## Crystals that contain copper: shear modulus, longitudinal speed of sound and elastic constant C11

The table gives calculated values of the shear modulus, longitudinal speed of sound and elastic constant C11 for 18 crystals that contain copper. The calculations were done in UPET with PET-OMat-S.

```
crystal             structure  shear modulus (GPa)  longitudinal speed of sound (km/s)  C11 (GPa)
Al4CuRh5               P4/mmm                 95.9                                6.10      296.8
AlCu2W                 P4/mmm                 82.6                                5.19      286.5
Li2FeCuO4               I-4m2                 81.3                                7.23      255.5
CoNiCu                   P3m1                 75.6                                5.55      311.7
CoNi2Cu2               I4/mmm                 69.7                                5.47      306.1
Ca3FeCu2O6             P4/mmm                 57.5                                6.46      243.3
TiCu4Mo                 F-43m                 55.0                                5.23      240.0
Co2CuAg                 P-6m2                 52.4                                4.80      240.7
CoNi3Cu8Ag4              P3m1                 47.4                                4.61      208.7
Ti3Co4Cu                 R-3m                 44.1                                5.57      265.5
SrCuH3       cubic perovskite                 40.8                                5.00      107.8
HfVCu2O4               P4/mmm                 39.9                                5.41      302.0
In3Ni6CuAg2             P-6m2                 35.5                                4.33      145.2
CuRhO2                   R-3m                 32.2                                5.39      199.5
Ni2Cu3AgSn2               R3m                 18.3                                3.95      175.1
CuAgSb2                 P-3m1                 16.8                                3.30       84.9
Zn2CuAuGe2                R3m                 16.0                                3.58      104.7
CuSbS2                   R-3m                  8.8                                3.94       94.3
```

Among these crystals, the elastic constant C11 is highest for CoNiCu (311.7 GPa) and lowest for CuAgSb2 (84.9 GPa). The shear modulus and the elastic constant C11 seem to follow each other: in most cases, a crystal with a higher shear modulus also has a higher elastic constant C11.

An exception is Ca3FeCu2O6: its shear modulus is higher than that of HfVCu2O4 (57.5 GPa against 39.9 GPa), yet its elastic constant C11 is lower (243.3 GPa against 302.0 GPa). For the crystals that contain cobalt, 5 in total, the mean elastic constant C11 is 266.5 GPa. For the rest it is 195.0 GPa.